**Table of work function and surface energy for films that contain gold**

I calculated the work function and surface energy of 8 films that contain gold with LDA in GPAW, and the table below lists the results.

```
crystal         crystal structure    film  work function (eV)  surface energy (J/m²)
Cu2Au(11-20)            CdI2 type   5.4 Å                 5.1                    1.6
Al3CoAu(11-20)               P3m1   8.2 Å                 4.9                    1.7
AgAu2Sn(11-20)              P-6m2   6.2 Å                 4.7                    0.9
AgAuSn2(10-10)              P-3m1   7.4 Å                 4.4                    0.8
AuSe(010)                    C2/m   3.7 Å                 4.4                    0.8
AuSn4(110)                   Ccce  11.4 Å                 4.4                    0.6
AuSn2(111)               fluorite  15.3 Å                 4.3                    0.6
LiAuSn2(10-10)              P-3m1  14.9 Å                 4.0                    0.8
```

Taking only the 5 crystals that contain tin, I get a mean surface energy of 0.7 J/m². The others give 1.4 J/m². Crystals with a larger work function mostly have a higher surface energy as well, though not in every case. One exception is AuSn4(110): its work function is larger than that of LiAuSn2(10-10) (4.4 eV against 4.0 eV), yet its surface energy is lower (0.6 J/m² against 0.8 J/m²).